Calculated density and volume per atom of crystals of space group Pm

This table collects the density and volume per atom of 12 crystals of space group Pm. The values come from PBEsol calculations carried out in CP2K. Mean atomic mass is determined by the formula and was not calculated.

```
crystal      mean atomic mass (u)  density (g/cm³)  volume per atom (Å³)
ZnCd4HgTe6                 123.43              6.1                 33.81
ZrHfGeSnO8                  49.09              6.8                 11.92
CoPt3Si3Ge                 100.13             11.5                 14.48
TaSbO5                      54.67              6.4                 14.10
TiNiPt2Si4                  76.13              8.7                 14.46
CoNi6IrSi8                  51.75              7.1                 12.19
Ge2SiN4                     32.77              4.5                 11.98
HfSi3GeSnN8                 40.44              5.2                 12.81
BaZn4Pb7S12                 93.08              6.4                 24.07
TiNb2PdSi4                  56.55              6.3                 14.93
NiPtIr2Si4                  93.82             11.2                 13.90
Hf2SiN4                     63.01              7.4                 14.21
```

- The volume per atom and the mean atomic mass broadly increase together across the table.
- Compare TiNb2PdSi4 and NiPtIr2Si4. The volume per atom is larger for TiNb2PdSi4 (14.93 Å³) than for NiPtIr2Si4 (13.90 Å³), while the mean atomic mass is lower for TiNb2PdSi4 (56.55 u) than for NiPtIr2Si4 (93.82 u).
- No crystal in the table exceeds the volume per atom of ZnCd4HgTe6, which is 33.81 Å³. None falls below that of ZrHfGeSnO8, which is 11.92 Å³.